Table of mean nearest-neighbour distance and band gap for sheets that contain bromine

The table below lists the mean nearest-neighbour distance and band gap of 15 sheets that contain bromine, all calculated with PBE+D3(BJ) in Quantum ESPRESSO 7.5.

```
crystal                        form  mean nearest-neighbour distance (Å)  band gap (eV)
MgIBr                      3 layers                                2.773           3.30
Cd2AsBr     turned 180°, Cd over Cd                                2.644           0.00
Ag4I2BrCl              single layer                                2.746           1.89
In2BrClO2              single layer                                2.304           2.38
Sn2BrN                 single layer                                2.386           0.52
In2PBr                 single layer                                2.668           0.30
BiBr3                  single layer                                2.889           2.99
HgPBr                      5 layers                                2.386           0.00
CdBr2                  single layer                                2.804           3.26
SbBr3                  single layer                                2.833           2.48
LiBrO4                 single layer                                1.719           3.20
AuBr                       2 layers                                2.499           1.61
Ca2CuBr2O2                 3 layers                                2.384           0.00
CdHgBr4                single layer                                2.813           2.18
LaBr2                      2 layers                                3.037           0.00
```

Among these crystals, LaBr2 has the largest mean nearest-neighbour distance, 3.037 Å, and LiBrO4 the smallest mean nearest-neighbour distance, 1.719 Å. No clear relation between the band gap and the mean nearest-neighbour distance is apparent in this table.